### Density and maximum zone-centre phonon frequency without LO shift of crystals of space group Cmmm that contain nitrogen

We report the density and maximum zone-centre phonon frequency without LO shift of 9 crystals of space group Cmmm that contain nitrogen. The values were obtained from MACE-MPA-0 calculations in MACE.

| crystal | density (g/cm³) | max. phonon at Γ, no LO shift (cm⁻¹) |
|---|---|---|
| ZrHf2N | 10.861 | 401 |
| Hf2TiN | 10.744 | 466 |
| YGa3N4 | 6.625 | 633 |
| YIn3N4 | 7.535 | 511 |
| ZrV3N4 | 6.546 | 542 |
| HfWN | 14.844 | 468 |
| Hf2TaN | 14.139 | 448 |
| HfTiN | 9.533 | 568 |
| YAl3N4 | 4.626 | 753 |

A higher maximum zone-centre phonon frequency without LO shift generally goes with a lower density, although not in every case. HfWN and ZrHf2N run against this tendency. HfWN has the higher maximum zone-centre phonon frequency without LO shift of the two (468 cm⁻¹ against 401 cm⁻¹), yet its density is higher (14.844 g/cm³ against 10.861 g/cm³). Of all crystals listed, HfWN has the highest density (14.844 g/cm³), while YAl3N4 has the lowest density (4.626 g/cm³).